Crystals that contain silver: computed density, density of states near the Fermi level and mean nearest-neighbour distance

The table below gives the density, density of states near the Fermi level and mean nearest-neighbour distance of 11 crystals that contain silver, all calculated with r2SCAN in VASP.

| crystal | structure | density (g/cm³) | DOS within 0.2 eV of the Fermi level (states/eV per atom) | mean nearest-neighbour distance (Å) |
|---|---|---|---|---|
| ZnAg6Sn | Pmm2 | 9.76 | 0.322 | 2.874 |
| Al2CoAg | P4/mmm | 6.66 | 0.227 | 2.545 |
| In2AgAu4Sn | Pmm2 | 12.48 | 0.322 | 2.800 |
| AgMo | Pmma | 10.40 | 0.771 | 2.669 |
| AgSbTe2 | R-3m | 7.11 | 0.195 | 3.027 |
| Ag3Ru7 | P-6m2 | 11.75 | 0.668 | 2.649 |
| InCuAg | I4mm | 9.40 | 0.234 | 2.731 |
| InCuAg2 | P3m1 | 9.34 | 0.274 | 2.745 |
| NiCu2Ag3Bi2 | R3m | 10.70 | 0.307 | 2.739 |
| Cu4Ag5 | I4/mmm | 9.87 | 0.265 | 2.612 |
| AgPt | WC type | 15.62 | 0.376 | 2.779 |

Crystals with a higher density of states near the Fermi level mostly have a higher density as well, though not without exceptions. An exception is AgMo: its density of states near the Fermi level is higher than that of In2AgAu4Sn (0.771 states/eV per atom against 0.322 states/eV per atom), yet its density is lower (10.40 g/cm³ against 12.48 g/cm³). The density of states near the Fermi level is highest for AgMo (0.771 states/eV per atom) and lowest for AgSbTe2 (0.195 states/eV per atom).